The table below listed the density of states near the Fermi level and work function of 8 films with (10-10) faces, all calculated with PBE in GPAW 26.7.0. The structures used here had first been relaxed with a different method, PBEsol.

\begin{tabular}{lrrrr}
\hline
crystal & crystal structure & film & DOS within 0.2 eV of the Fermi level (states/eV per atom) & work function (eV) \\
\hline
Hf2TiC3(10-10) & P-3m1 & 5.5 Å & 0.50 & 3.696 \\
Hf(10-10) & hcp & 5.5 Å & 1.45 & 3.977 \\
LiC6(10-10) & P6/mmm & 14.9 Å & 0.25 & 5.469 \\
InBi(10-10) & NiAs type & 14.4 Å & 0.56 & 4.211 \\
Zr(10-10) & hcp & 16.5 Å & 1.20 & 3.777 \\
Y(10-10) & hcp & 6.2 Å & 1.50 & 3.186 \\
CoCu(10-10) & P-3m1 & 6.5 Å & 0.77 & 4.053 \\
Ag(10-10) & hcp & 7.4 Å & 0.30 & 4.387 \\
\hline
\end{tabular}

Reading down the column, we found the largest work function for LiC6(10-10) (5.469 eV) and the smallest work function for Y(10-10) (3.186 eV). When the crystals were compared by density of states near the Fermi level and by work function, a higher density of states near the Fermi level was mostly matched by a smaller work function. For Hf(10-10) compared with Hf2TiC3(10-10), the tendency was reversed. The density of states near the Fermi level was 1.45 states/eV per atom against 0.50 states/eV per atom, while the work function was 3.977 eV against 3.696 eV, so Hf(10-10) had the higher density of states near the Fermi level and still the larger work function.